# Calculated mean nearest-neighbour distance and surface energy of films that contain hafnium

The table below lists 12 films that contain hafnium with their mean nearest-neighbour distance and surface energy, all calculated with MACE-MPA-0 in MACE 0.3.16.

| crystal | crystal structure | film | mean nearest-neighbour distance (Å) | surface energy (J/m²) |
|---|---|---|---|---|
| ZrHfC2(110) | P4/mmm | 7.0 Å | 2.311 | 2.041 |
| HfTiGa2As2(100) | C2 | 4.4 Å | 2.620 | 0.716 |
| HfAs(11-20) | P6_3/mmc | 5.6 Å | 2.601 | 1.387 |
| HfTiN2(001) | Pmmn | 5.3 Å | 2.141 | 2.260 |
| HfN(001) | rock salt | 13.5 Å | 2.219 | 1.385 |
| HfTiO4(010) | Pc | 9.9 Å | 1.899 | 1.238 |
| ZrHf(11-20) | WC type | 6.4 Å | 3.017 | 1.734 |
| ZrHfO4(010) | Pc | 15.2 Å | 2.086 | 1.505 |
| ZrHfSi2(010) | Pmc2_1 | 10.6 Å | 2.551 | 2.227 |
| HfTi2(100) | C2/m | 15.9 Å | 2.857 | 1.960 |
| HfW(110) | CsCl type | 14.0 Å | 2.809 | 2.191 |
| HfGeSe(100) | P4/nmm | 11.1 Å | 2.689 | 1.159 |

- HfTiGa2As2(100) sits at the low end with a surface energy of 0.716 J/m², and HfTiN2(001) at the high end with 2.260 J/m².
- In this table the mean nearest-neighbour distance and the surface energy show no clear relation.
- HfTiGa2As2(100) and HfAs(11-20) have nearly the same mean nearest-neighbour distance (2.620 Å and 2.601 Å), but clearly different surface energies: 0.716 J/m² and 1.387 J/m².